## Formation energy and volume per atom computed for crystals that contain terbium

9 crystals that contain terbium were calculated with PBE in VASP. The table gives their formation energy and volume per atom. The mean atomic mass is derived from the composition alone, not from the calculations.

```
crystal                 mean atomic mass (u)  formation energy (eV/atom)  volume per atom (Å³)
PrTb2Co2Ge3 (Cmcm)                     99.32                       −0.66                 19.95
Tb11Mg9Ni4 (Cmmm)                      91.74                       −0.22                 24.44
Tb3Co4Ge4 (Fmm2)                       91.19                       −0.58                 17.40
Tb2Ni6Ge5 (I4/mmm)                     79.47                       −0.55                 15.61
Tb3Mn6Si2Ge (P6_3/mmc)                 77.93                       −0.29                 16.30
TbFe3Ge9 (R32)                         75.39                       −0.12                 16.70
Tb2Mn3Ni9As7 (P-6)                     73.11                       −0.56                 14.18
TbFeB4 (Pbam)                          43.00                       −0.60                  9.52
TbVB4 (Pbam)                           42.19                       −0.70                 10.10
```

Of all entries, Tb11Mg9Ni4 reaches the largest volume per atom (24.44 Å³), while TbFeB4 has the smallest (9.52 Å³). A larger volume per atom tends to go with a higher mean atomic mass in this set. TbFe3Ge9 and Tb2Ni6Ge5 go against this: TbFe3Ge9 has the larger volume per atom (16.70 Å³ against 15.61 Å³), yet its mean atomic mass is lower, 75.39 u against 79.47 u.